For 10 films that contain antimony, the work function and density of states near the Fermi level were calculated with PBEsol in GPAW with local orbitals. The values are given below.

```
crystal	crystal structure	film	work function (eV)	DOS within 0.2 eV of the Fermi level (states/eV per atom)
SnSb3(0001)	–	15 Å, Sn at the surface	4.57	0.699
KCo2SbAs(100)	I4mm	7.6 Å	3.58	0.667
Sn2Sb3(11-20)	–	11 Å, Sn at the surface	4.04	0.567
GeSb3(0001)	–	15 Å, Ge at the surface	4.62	0.526
In2SbAs(010)	Cm	11.4 Å	4.29	0.442
BiSb3Te6(010)	Cm	6.4 Å	4.54	0.398
Rb2SbBr6(111)	Fm-3m	6.1 Å	5.38	0.330
Na3Zn5In2Sb5(100)	–	11 Å, In at the surface	4.36	0.221
Sb3As(0001)	–	15 Å, As at the surface	4.74	0.160
NaZnSb(100)	–	11 Å, Na at the surface	3.57	0.066
```

The work function of Rb2SbBr6(111), 5.38 eV, is the largest work function in the table. At the other end stands NaZnSb(100) with 3.57 eV. The work function does not follow the density of states near the Fermi level in any clear way here.